### Comparison of crystals of space group C222 by minimum optical phonon frequency, maximum zone-centre phonon frequency without LO shift and formation energy

Calculated values of minimum optical phonon frequency, maximum zone-centre phonon frequency without LO shift and formation energy for 15 crystals of space group C222 are collected in the table. All calculations used MACE-MPA-0 and were run in MACE.

```
crystal       min. optical phonon at Γ (cm⁻¹)  max. phonon at Γ, no LO shift (cm⁻¹)  formation energy (eV/atom)
Ti2NbSi6                                  164                                396.76                       -0.57
Cr2WSi6                                   158                                427.62                       -0.32
MnFe2Ni5                                  120                                275.77                       -0.04
Al8Cu2PtIr                                 66                                332.23                       -0.47
ZrC2O6                                     37                               1166.48                       -1.71
Ti2NbO6                                    23                                724.68                       -2.95
AgPdSn8                                    22                                138.29                       -0.11
AuPdSn4Sb4                                 20                                117.59                       -0.09
ZrHf2O6                                   -35                                887.18                       -3.35
Nb3Al4Co3Cu2                              -68                                349.02                       -0.07
GaGe2Sb3Se8                               -76                                172.89                       -0.19
Ge2BiSb3Te8                               -87                                141.06                       -0.06
Zr2HfTiSe8                                -90                                204.27                       -1.11
InGe2Sb3Se8                               -94                                169.13                       -0.20
Ge2SnO6                                   -99                                905.87                       -1.65
```

MnFe2Ni5 has the highest formation energy in the table, at -0.04 eV/atom, and ZrHf2O6 the lowest, at -3.35 eV/atom. Ordered by maximum zone-centre phonon frequency without LO shift, the crystals fall roughly into the reverse order of formation energy. One departure from this trend concerns MnFe2Ni5 and AgPdSn8. Although the maximum zone-centre phonon frequency without LO shift of MnFe2Ni5 is higher (275.77 cm⁻¹ versus 138.29 cm⁻¹), its formation energy is higher (-0.04 eV/atom versus -0.11 eV/atom). The same irregularity appears for Nb3Al4Co3Cu2 relative to InGe2Sb3Se8: a higher maximum zone-centre phonon frequency without LO shift of 349.02 cm⁻¹, compared with 169.13 cm⁻¹, goes with a higher formation energy of -0.07 eV/atom, compared with -0.20 eV/atom. Of the crystals listed, 4 contain oxygen. Their formation energy averages -2.42 eV/atom, that of the others -0.29 eV/atom.

Negative entries in the phonon table denote imaginary frequencies. Any such entry indicates that the structure is unstable in the given form.